The table lists the band gap, mean nearest-neighbour distance, ionisation energy and electron affinity of 16 sheets that contain tellurium, calculated with r2SCAN+rVV10 in VASP.

```
crystal	form	band gap (eV)	mean nearest-neighbour distance (Å)	ionisation energy (eV)	electron affinity (eV)
Pb2TeSe	single layer	1.175	2.9422	4.5	3.32
Ge2TeSe	2 layers	0.971	2.6294	4.4	3.46
Sn2TeSe	2 layers	1.026	2.8034	4.5	3.50
W2Te3S	single layer	1.216	2.5616	4.9	3.73
WTe2	turned 180°, Te over a hollow	1.154	2.7259	4.9	3.74
MoTe2	turned 180°, Te over a hollow	1.149	2.7236	5.1	3.94
SiTe2	2 layers	1.349	2.5187	5.3	3.95
WMoTe3Se	2 layers	1.181	2.6285	5.2	3.98
PbPTe3	single layer	1.337	2.5759	5.4	4.02
InTe	3 layers	1.069	2.8150	5.2	4.10
GaTeCl	single layer	2.689	2.3263	6.8	4.11
PbSb2Te4	single layer	0.997	3.0837	5.2	4.24
Bi2Sb2Te4SeS	single layer	0.930	2.9625	5.3	4.37
Bi2Te3	parallel, Te over a deeper Te	0.880	3.1001	5.3	4.42
BiSbTeSe2	2 layers	0.908	2.9023	5.6	4.71
ScTeCl	single layer	2.295	2.4514	7.3	4.97
```

At 4.97 eV, ScTeCl showed the largest electron affinity of the table. Pb2TeSe showed the smallest electron affinity, at 3.32 eV. Crystals with a higher ionisation energy mostly had a larger electron affinity as well. SiTe2 was an exception when compared with InTe. Its ionisation energy was higher, 5.3 eV against 5.2 eV, and yet its electron affinity was smaller, 3.95 eV against 4.10 eV. PbPTe3 and PbSb2Te4 formed a further exception: PbPTe3 had the higher ionisation energy of the two (5.4 eV against 5.2 eV), yet its electron affinity of 4.02 eV was smaller than the 4.24 eV of PbSb2Te4. Averaged over the 3 crystals that contain bismuth, the electron affinity was 4.50 eV. For the remaining crystals the mean was 3.93 eV.